### Computed maximum atomic spin moment and work function for sheets that contain sulfur

The following table gives the maximum atomic spin moment and work function of 7 sheets that contain sulfur, as calculated with LDA in GPAW 26.7.0. Before these calculations, the structures were relaxed with rev-vdW-DF2.

```
crystal            form  max. spin moment of an atom (μB)  work function (eV)
MnPS3          2 layers                             4.101                5.33
FePS3      single layer                             3.113                5.35
Ga2FeS4        2 layers                             3.063                4.36
MnPtS4         2 layers                             2.775                5.93
MnSeS      single layer                             2.593                5.60
HfCrTe2S2  single layer                             2.376                5.43
HfVTe2S2       2 layers                             1.056                5.30
```

The largest maximum atomic spin moment in the table was found for MnPS3 (4.101 μB), the smallest for HfVTe2S2 (1.056 μB). Within this set of crystals, the maximum atomic spin moment and the work function showed no clear connection.